### Volume per atom, formation energy and density across a set of crystals that contain lanthanum

For 10 crystals that contain lanthanum, the table gives volume per atom, formation energy and density as calculated with PBE in VASP. The mean atomic mass needs no calculation of the crystal, since the formula fixes it.

| crystal | structure | mean atomic mass (u) | volume per atom (Å³) | formation energy (eV/atom) | density (g/cm³) |
|---|---|---|---|---|---|
| La4Ti3O12 | R-3 | 46.91 | 12.55 | −3.3629 | 6.204 |
| La2Al3BiO9 | Cmmm | 47.45 | 11.02 | −2.8822 | 7.151 |
| NaLaSn2O6 | Fm-3m | 49.53 | 13.51 | −1.9963 | 6.087 |
| LaAl2P | P6_222 | 55.96 | 22.07 | −0.4398 | 4.211 |
| LaZn3C2 | P6/mmm | 59.85 | 14.04 | 0.6389 | 7.079 |
| LaInPdO4 | I4mm | 60.59 | 13.83 | −1.7318 | 7.274 |
| La2TiPbO6 | I4/m | 62.89 | 14.93 | −2.6841 | 6.996 |
| La4P2Se3 | P-6m2 | 94.94 | 31.63 | −1.4609 | 4.984 |
| CaLaSn | P6_3/mmc | 99.23 | 31.44 | −0.6097 | 5.241 |
| LaLuSn6 | P4/mmm | 128.27 | 26.83 | −0.4561 | 7.938 |

- As a rule, a larger volume per atom goes with a higher mean atomic mass in this table.
- Compare LaAl2P with LaInPdO4: LaAl2P has the larger volume per atom, 22.07 Å³ against 13.83 Å³, and still its mean atomic mass (55.96 u) is lower than that of LaInPdO4 (60.59 u).
- For the 5 crystals that contain oxygen, the mean volume per atom comes to 13.17 Å³. The other crystals give a mean of 25.20 Å³.

PBE usually gives volumes slightly larger than measured, and so densities slightly too low.